The table below lists the substitution energy and distance to the site's neighbours of 9 mercury-doped crystals, calculated with PBE in VASP.

| crystal | crystal structure | defect | substitution energy (eV) | mean distance to neighbours (Å) |
|---|---|---|---|---|
| ZnO | zinc blende | Hg-doped, cell of 32 atoms | 2.79 | 2.2686 |
| In6SbP5 | Pm | Hg-doped, cell of 24 atoms | 1.16 | 2.5886 |
| AlGaSbAs | Cm | Hg-doped, cell of 32 atoms | 0.93 | 2.7254 |
| Li3As | P6/mmm | Hg-doped, cell of 32 atoms | 1.11 | 2.7312 |
| InCuTe2 | I-42d | Hg-doped, cell of 32 atoms | 0.59 | 2.8651 |
| InPt5As | P4/mmm | Hg-doped, cell of 28 atoms | 1.58 | 2.8986 |
| Zn2Ag3 | R-3m | Hg-doped, cell of 35 atoms | 0.29 | 2.9310 |
| Mg2AgPd | Cmmm | Hg-doped, +1.2% biaxial strain in the (110) plane, cell of 32 atoms | -0.02 | 3.1004 |
| LaTl3 | Cu3Au type | Hg-doped, cell of 32 atoms | -0.01 | 3.4444 |

Distance to the site's neighbours ranges from 2.2686 Å for Hg-doped ZnO up to 3.4444 Å for Hg-doped LaTl3. Distance to the site's neighbours and substitution energy tend to move in opposite directions here, with some exceptions. One exception: Hg-doped InPt5As has the larger distance to the site's neighbours (2.8986 Å against 2.7254 Å for Hg-doped AlGaSbAs), yet its substitution energy (1.58 eV) is higher than that of Hg-doped AlGaSbAs (0.93 eV). For Hg-doped InPt5As and Hg-doped Zn2Ag3, distance to the site's neighbours is almost identical at 2.8986 Å and 2.9310 Å, whereas substitution energy differs clearly, at 1.58 eV and 0.29 eV. The defects are neutral, and their energies are for atoms exchanged with the pure elements.